For 10 crystals of space group Cm, the mean nearest-neighbour distance, band gap and formation energy were computed at the PBE level in the unnamed plane-wave code and are listed here.

| crystal | mean nearest-neighbour distance (Å) | band gap (eV) | formation energy (eV/atom) |
|---|---|---|---|
| Ti3VSi8 | 2.4904 | 0.000 | -0.4923 |
| KScAl2Au2 | 2.6981 | 0.000 | -0.2541 |
| GaIn3AsP3 | 2.5037 | 0.170 | -0.2582 |
| Al6AsP5 | 2.3433 | 0.624 | -0.3252 |
| YInB2N4 | 1.6853 | 0.686 | -0.4022 |
| AlGa2InS6 | 2.3262 | 1.001 | -0.6744 |
| AlGaSb4N6 | 1.9936 | 1.151 | 0.1295 |
| Al3In2BN6 | 1.8402 | 1.589 | -0.5436 |
| Na4SiGeSO5 | 1.9299 | 2.804 | -1.8044 |
| ZrHf2SnO8 | 2.0728 | 3.641 | -2.9673 |

The band gap and the mean nearest-neighbour distance mostly moved in opposite directions: where the band gap was larger, the mean nearest-neighbour distance was usually smaller. An exception to this was found in ZrHf2SnO8 compared with YInB2N4: 3.641 eV against 0.686 eV for the band gap, which is larger for ZrHf2SnO8, but 2.0728 Å against 1.6853 Å for the mean nearest-neighbour distance, which is larger for ZrHf2SnO8.